### Crystals of three elements: density and mean nearest-neighbour distance

The table lists the density and mean nearest-neighbour distance of 14 crystals of three elements, calculated with PBEsol in Quantum ESPRESSO. The column for mean atomic mass is derived from the formula alone.

```
crystal,structure,mean atomic mass (u),density (g/cm³),mean nearest-neighbour distance (Å)
AlAgO2,I-42d,42,5.515,1.92
LiVF3,R-3,23,3.767,1.93
Ca2VN3,C2/c,29,3.499,1.99
NaBCl4,Cmcm,29,2.002,2.03
Ga2PN,R3m,46,4.924,2.06
Ti4TaC5,R-3m,43,7.093,2.16
Al2SbP3,P3m1,45,3.197,2.40
Mg3PbB,Pm-3m,58,4.868,2.51
Hg2PI,R3m,140,7.426,2.59
BaBeTe2,P3m1,100,4.758,2.66
AlIn3Sb4,I-42m,107,5.397,2.73
TlAuPd2,P4_2/mmc,154,15.115,2.80
KMgSb,P6_3mc,62,2.675,3.03
CsSrBr3,Pnma,92,3.878,3.11
```

CsSrBr3 has the largest mean nearest-neighbour distance in the table (3.11 Å), and AlAgO2 has the smallest (1.92 Å). The mean nearest-neighbour distance tends to be larger where the mean atomic mass is higher. One exception: Hg2PI has a higher mean atomic mass than KMgSb (140 u against 62 u), while its mean nearest-neighbour distance is smaller (2.59 Å against 3.03 Å). Likewise, AlIn3Sb4 has a higher mean atomic mass than CsSrBr3 (107 u against 92 u), while its mean nearest-neighbour distance is smaller: 2.73 Å against 3.11 Å.